## Computed values of minimum optical phonon frequency and density for crystals that contain tellurium

The following values of minimum optical phonon frequency and density were obtained from MACE-MPA-0 calculations in MACE 0.3.16 for 10 crystals that contain tellurium.

```json
[
  {"crystal": "Ge4SnTe2Se3 (I4mm)", "min. optical phonon at Γ (cm⁻¹)": -79, "density (g/cm³)": 5.73},
  {"crystal": "TiSnTe (P3m1)", "min. optical phonon at Γ (cm⁻¹)": 51, "density (g/cm³)": 6.82},
  {"crystal": "MoTe3O12 (Pmmm)", "min. optical phonon at Γ (cm⁻¹)": -213, "density (g/cm³)": 4.95},
  {"crystal": "KLiTe2H2 (Pm)", "min. optical phonon at Γ (cm⁻¹)": 33, "density (g/cm³)": 2.91},
  {"crystal": "LaAgTeO (P3m1)", "min. optical phonon at Γ (cm⁻¹)": 31, "density (g/cm³)": 6.25},
  {"crystal": "MgZn2PbTe4 (P-4m2)", "min. optical phonon at Γ (cm⁻¹)": 17, "density (g/cm³)": 5.14},
  {"crystal": "In2TeO2 (I4/mmm)", "min. optical phonon at Γ (cm⁻¹)": -51, "density (g/cm³)": 7.19},
  {"crystal": "Rh3Pb2Te2 (R-3m)", "min. optical phonon at Γ (cm⁻¹)": -29, "density (g/cm³)": 10.33},
  {"crystal": "Sr2TaAlTe6 (C2/m)", "min. optical phonon at Γ (cm⁻¹)": -44, "density (g/cm³)": 5.97},
  {"crystal": "Ge3SnTe2Se2 (C2/m)", "min. optical phonon at Γ (cm⁻¹)": -67, "density (g/cm³)": 5.99}
]
```

The minimum optical phonon frequency ranges from -213 cm⁻¹ for MoTe3O12 to 51 cm⁻¹ for TiSnTe. Within this table, the density and the minimum optical phonon frequency appear to be unrelated.

In the table of phonon frequencies, a negative entry denotes an imaginary frequency. Such a frequency indicates that the structure is not stable in the form considered.